# Volume per atom, maximum atomic spin moment and formation energy across crystals of space group C222

Below are volume per atom, maximum atomic spin moment and formation energy of 12 crystals of space group C222, calculated with PBEsol using VASP.

<table>
<tr><th>crystal</th><th>volume per atom (Å³)</th><th>max. spin moment of an atom (μB)</th><th>formation energy (eV/atom)</th></tr>
<tr><td>Ti2NbO6</td><td>20.962</td><td>0.280</td><td>-2.81</td></tr>
<tr><td>Mg4Sc2NbVSb4</td><td>20.944</td><td>2.193</td><td>-0.10</td></tr>
<tr><td>V2Zn5Pt</td><td>13.800</td><td>1.250</td><td>-0.05</td></tr>
<tr><td>Zr2CoNi3Si4</td><td>13.361</td><td>0.535</td><td>-0.89</td></tr>
<tr><td>HfTi2NbO8</td><td>12.388</td><td>0.154</td><td>-3.13</td></tr>
<tr><td>HfTi2WO8</td><td>12.355</td><td>0.526</td><td>-2.89</td></tr>
<tr><td>TaNbV2O8</td><td>12.006</td><td>1.704</td><td>-2.60</td></tr>
<tr><td>Ti2NbMoO8</td><td>12.003</td><td>1.544</td><td>-2.67</td></tr>
<tr><td>Ti3WO8</td><td>11.676</td><td>0.326</td><td>-2.81</td></tr>
<tr><td>HfTiV2O8</td><td>11.577</td><td>0.954</td><td>-2.87</td></tr>
<tr><td>TiV3O8</td><td>10.799</td><td>0.997</td><td>-2.59</td></tr>
<tr><td>Fe3CoB4</td><td>7.753</td><td>1.435</td><td>-0.44</td></tr>
</table>

Ti2NbO6 has the largest volume per atom (20.962 Å³), Fe3CoB4 the smallest (7.753 Å³). Here the maximum atomic spin moment and the volume per atom look unrelated. Averaged over the 5 crystals that contain niobium, the volume per atom is 15.661 Å³, against 11.617 Å³ for the rest.